**Density of states near the Fermi level, outward shift of the neighbours, maximum shift of a host atom and defect formation energy across a set of point defects in crystals that contain indium**

For this report, 6 point defects in crystals that contain indium were studied. Their density of states near the Fermi level, outward shift of the neighbours, maximum shift of a host atom and defect formation energy, as calculated with r2SCAN+D3(BJ) in the unnamed code, are shown in the table.

| crystal | crystal structure | defect | DOS within 0.4 eV of the Fermi level (states/eV per atom) | mean outward shift of neighbours (Å) | max. shift of a host atom (Å) | defect formation energy (eV) |
|---|---|---|---|---|---|---|
| InSb3Te6 | R3m | Te vacancy (site 5 of 6), cell of 29 atoms | 0.23 | −0.06 | 0.36 | 1.63 |
| In4CuAg | I422 | Cu-on-In antisite, cell of 24 atoms | 0.38 | −0.04 | 0.10 | 0.82 |
| La4InTe3 | I4/mmm | Te vacancy (site 1 of 2), cell of 31 atoms | 0.53 | −0.03 | 0.05 | 4.83 |
| LiIn2Ru | Heusler | Ru vacancy, cell of 31 atoms | 0.41 | −0.02 | 0.06 | −0.09 |
| ZrTiInN | P-6m2 | In vacancy (next to 6 In and 6 Ti), cell of 31 atoms | 0.51 | −0.01 | 0.06 | 2.64 |
| GaInP2 | R-3m | Ga-on-P antisite, cell of 28 atoms | 0.27 | 0.22 | 0.41 | 0.03 |

Looking at the maximum shift of a host atom, the two ends of the range are the Ga-on-P antisite in GaInP2 with 0.41 Å and the Te vacancy in La4InTe3 with 0.05 Å. When the crystals are compared, those with a larger maximum shift of a host atom usually show a lower density of states near the Fermi level, though there may be exceptions. An exception is the Ga-on-P antisite in GaInP2: its maximum shift of a host atom is larger than that of the Te vacancy in InSb3Te6 (0.41 Å against 0.36 Å), yet its density of states near the Fermi level is higher (0.27 states/eV per atom against 0.23 states/eV per atom). All defects considered here are neutral. Their energies refer to atoms exchanged with the pure elements.